We calculated the minimum optical phonon frequency and effective hole mass of 12 crystals of space group I-42m that contain oxygen. The method was PBEsol. The program was the unnamed code. The results are collected in the table below.

```
crystal,min. optical phonon at Γ (cm⁻¹),hole mass (mₑ)
KTl2AsO4,50.90,0.40
LaAl2FeO6,-225.80,0.89
LuYAl2O6,-190.27,1.02
ScAl2BiO6,-222.77,1.02
YScAl2O6,-237.48,1.06
LuScAl2O6,-250.14,1.09
BaZr2PbO6,-75.61,1.15
KScHf2O6,-228.81,1.19
LaAl2BiO6,-123.09,1.21
CaZr2PbO6,-138.46,1.22
KLaHf2O6,-90.73,1.22
BaCaZr2O6,-117.51,1.28
```

The effective hole mass and the minimum optical phonon frequency do not follow each other in any clear way. Knowing one does not tell you the other in this table. Take the 4 crystals that contain scandium. Their minimum optical phonon frequency averages −234.80 cm⁻¹. The other crystals average −113.82 cm⁻¹. The minimum optical phonon frequency is highest for KTl2AsO4. Its value is 50.90 cm⁻¹. The minimum optical phonon frequency is lowest for LuScAl2O6. Its value is −250.14 cm⁻¹.

The table lists the phonon frequencies. By convention, an imaginary frequency is written as a negative number. Whenever one appears, the structure cannot be stable in this form.